Listed below are the electron affinity, ionisation energy and band gap of 10 films with (110) faces. All values were calculated at the PBE level, with GPAW used throughout.

```
crystal       crystal structure                     film  electron affinity (eV)  ionisation energy (eV)  band gap (eV)
Si5S8O2(110)                  –   10 Å, O at the surface                    4.38                   7.479          3.097
SiS2(110)                 I-42d                    8.0 Å                    4.41                   6.758          2.348
ZnS(110)            zinc blende                    7.7 Å                    3.69                   6.104          2.415
InAgS2(110)               I-42d                    8.4 Å                    4.66                   5.842          1.179
AgPS3(110)                 C2/m                   17.0 Å                    4.29                   5.723          1.436
ZnTe(110)           zinc blende                   17.5 Å                    3.72                   5.172          1.454
GaAs(110)                     –  10 Å, As at the surface                    3.95                   4.869          0.917
Sn(110)                 diamond          7.0 Å, H-capped                    4.00                   4.708          0.712
Pb3SeS2(110)             I4/mmm                    9.1 Å                    3.65                   4.485          0.836
SrS(110)              rock salt                    8.5 Å                    1.99                   4.212          2.218
```

A tendency is observed for the electron affinity to be larger where the ionisation energy is higher. A departure from this tendency is seen for ZnS(110) and Sn(110). Although the ionisation energy of ZnS(110) (6.104 eV) is higher than that of Sn(110) (4.708 eV), its electron affinity is smaller, at 3.69 eV against 4.00 eV. The extremes of the electron affinity are given by InAgS2(110) with 4.66 eV at the upper end and by SrS(110) with 1.99 eV at the lower end.